Debye temperature, bulk modulus and density of crystals of four elements

Calculations with MACE-MPA-0+D3(BJ) in MACE give the Debye temperature, bulk modulus and density of the 18 crystals of four elements listed in the table below.

\begin{tabular}{lrrr}
\hline
crystal & elastic Debye temperature (K) & bulk modulus (GPa) & density (g/cm³) \\
\hline
In5Sb2AsP2 (R3m) & 199.49 & 53.29 & 5.317 \\
Al2Ga6P7N (Pm) & 410.98 & 90.21 & 3.851 \\
LiCuAg6O4 (C2) & 225.81 & 91.22 & 7.684 \\
SrMnSeO6 (P312) & 464.06 & 102.92 & 4.567 \\
SrSn2PbO6 (Pmm2) & 440.66 & 128.42 & 7.558 \\
BaSn2PbO6 (Pmm2) & 429.23 & 128.43 & 7.917 \\
YAl2InO6 (Cm) & 513.82 & 137.10 & 4.700 \\
RbScHf2O6 (Amm2) & 439.43 & 138.22 & 6.929 \\
LuScTa2O8 (P2) & 402.39 & 153.94 & 8.126 \\
Sc4ZrHfO10 (Amm2) & 525.52 & 162.25 & 4.641 \\
SrCaHf2O6 (Cmmm) & 515.29 & 164.22 & 7.225 \\
AlGa4InN6 (Cm) & 583.94 & 165.04 & 5.891 \\
ZnGa4CdO8 (F-43m) & 465.60 & 165.29 & 6.225 \\
ZrZnAl2N4 (Pm) & 569.45 & 169.88 & 4.610 \\
Ti4Co4Sb3As (P-43m) & 440.07 & 191.61 & 7.507 \\
HfTi2SnO8 (Imm2) & 569.14 & 206.33 & 6.276 \\
Sc2AlInN4 (Pmmm) & 744.24 & 215.20 & 5.455 \\
ScAlInN3 (P3m1) & 678.90 & 221.32 & 5.903 \\
\hline
\end{tabular}

- On the whole, the bulk modulus is higher where the Debye temperature is higher. This is a tendency, not a strict law.
- The tendency does not hold for SrMnSeO6 and LuScTa2O8. Here the crystal with the higher Debye temperature, SrMnSeO6 (464.06 K against 402.39 K), has the lower bulk modulus: 102.92 GPa against 153.94 GPa.
- The same kind of exception appears when Sc4ZrHfO10 is set beside Ti4Co4Sb3As. Here Sc4ZrHfO10 has the higher Debye temperature (525.52 K, compared with 440.07 K), and yet its bulk modulus is lower (162.25 GPa, compared with 191.61 GPa).
- Of all the crystals in the table, ScAlInN3 has the highest bulk modulus, 221.32 GPa, and In5Sb2AsP2 the lowest, 53.29 GPa.
- Among the 5 crystals that contain scandium, the mean bulk modulus is 178.19 GPa. The remaining crystals have a mean of 138.00 GPa.